Computed ionisation energy, band gap and electron affinity for a set of films with (100) faces

Calculated values (HSE06, VASP 6.6.1) of the ionisation energy, band gap and electron affinity are tabulated for 8 films with (100) faces. The crystal structures had been relaxed beforehand with PBEsol.

\begin{tabular}{lrrrrr}
\hline
crystal & crystal structure & film & ionisation energy (eV) & band gap (eV) & electron affinity (eV) \\
\hline
ZrSe2(100) & P2\_1/c & 12.8 Å & 5.96 & 0.964 & 4.996 \\
Ga4InAs5(100) & I-4 & 18.2 Å & 5.31 & 1.427 & 3.886 \\
Ga3Sb2As(100) & I-4m2 & 4.2 Å & 5.21 & 1.461 & 3.747 \\
LiBeAs(100) & P4/nmm & 14.9 Å & 4.53 & 1.880 & 2.648 \\
Al3AsP2(100) & Imm2 & 7.8 Å & 6.15 & 2.030 & 4.116 \\
LiGaO2(100) & Pna2\_1 & 8.1 Å & 6.83 & 3.592 & 3.235 \\
HfTiO4(100) & Pmma & 5.8 Å & 7.56 & 3.842 & 3.720 \\
BaIF(100) & P4/nmm & 4.6 Å & 7.11 & 5.101 & 2.008 \\
\hline
\end{tabular}

The ionisation energy and the band gap tend to increase together. Against the tendency, the band gap of ZrSe2(100) is smaller than that of LiBeAs(100) (0.964 eV against 1.880 eV), although ZrSe2(100) has the higher ionisation energy (5.96 eV against 4.53 eV). Averaged over the 4 crystals that contain arsenic, the ionisation energy is 5.30 eV. Over the remaining crystals it is 6.87 eV.